For each of 13 films with (11-20) faces that contain carbon, the table gives electron affinity and band gap. These are LDA results obtained with VASP 6.6.1. All crystal structures come from a prior relaxation with PBEsol.

```
crystal         crystal structure    film  electron affinity (eV)  band gap (eV)
Al2CS(11-20)                  R3m   3.4 Å                     3.3          1.735
In2TeC(11-20)                 R3m   3.9 Å                     4.2          1.042
ZnSiCS(11-20)                 R3m   9.9 Å                     4.2          0.989
TiSiC2(11-20)                P3m1   9.7 Å                     3.7          0.898
HfSiC2(11-20)                 R3m   9.8 Å                     3.3          0.764
ZrSiC2(11-20)                 R3m   8.2 Å                     3.3          0.734
ZnSnTeC(11-20)                R3m   3.8 Å                     4.6          0.700
Si3Ge2C(11-20)               P3m1   3.6 Å                     4.6          0.530
VAlC2(11-20)                  R3m   6.5 Å                     4.2          0.528
GeSnPbC(11-20)               P3m1   4.0 Å                     4.3          0.415
SiSnC2(11-20)                 R3m  10.0 Å                     4.9          0.381
SnGeSiC(11-20)               P3m1   7.4 Å                     4.5          0.246
In2CO(11-20)                P-6m2   3.9 Å                     4.9          0.221
```

Band gap: maximum 1.735 eV (Al2CS(11-20)), minimum 0.221 eV (In2CO(11-20)). Band gap and electron affinity tend to move in opposite directions: where band gap is larger, electron affinity is mostly smaller.

The tendency does not hold for In2TeC(11-20) and ZrSiC2(11-20). Although the band gap of In2TeC(11-20) (1.042 eV) is larger than that of ZrSiC2(11-20) (0.734 eV), its electron affinity (4.2 eV) is larger than that of ZrSiC2(11-20) (3.3 eV). Crystals that contain germanium (3 of them) average 0.397 eV in band gap. The remaining crystals average 0.799 eV.